I used GPAW with PBEsol to calculate the effective electron mass and band gap of 11 crystals of three elements. The table collects the results. The column with the mean atomic mass is taken from the formula, not from the calculations.

| crystal | structure | electron mass (mₑ) | band gap (eV) | mean atomic mass (u) |
|---|---|---|---|---|
| B2CS | R3m | 0.349 | 0.8 | 16.4 |
| CsBe4P3 | P4/mmm | 0.353 | 0.7 | 32.7 |
| Zr3TiO8 | C222 | 0.787 | 3.0 | 37.5 |
| GaAsS4 | I-4 | 0.664 | 1.5 | 45.5 |
| LaNbO4 | Cmmm | 0.754 | 2.0 | 49.3 |
| K5AgSe3 | P-62m | 0.257 | 1.1 | 60.0 |
| ZnSnP2 | I-42d | 0.068 | 0.8 | 61.5 |
| NaYSe2 | R-3m | 0.483 | 1.7 | 67.5 |
| Ba3WO6 | Fm-3m | 0.629 | 2.6 | 69.2 |
| BaBrF | P4/nmm | 0.503 | 4.7 | 78.7 |
| Al2BiSb | R3m | 0.032 | 0.5 | 96.2 |

The effective electron mass ranges from 0.032 mₑ for Al2BiSb to 0.787 mₑ for Zr3TiO8. In most pairs of crystals, the one with the larger effective electron mass also has the larger band gap. The tendency does not hold for LaNbO4 and BaBrF. The effective electron mass of LaNbO4 is larger (0.754 mₑ against 0.503 mₑ), but its band gap (2.0 eV) is smaller than that of BaBrF (4.7 eV). Averaged over the 3 crystals that contain oxygen, the effective electron mass is 0.723 mₑ. For the rest it is 0.339 mₑ.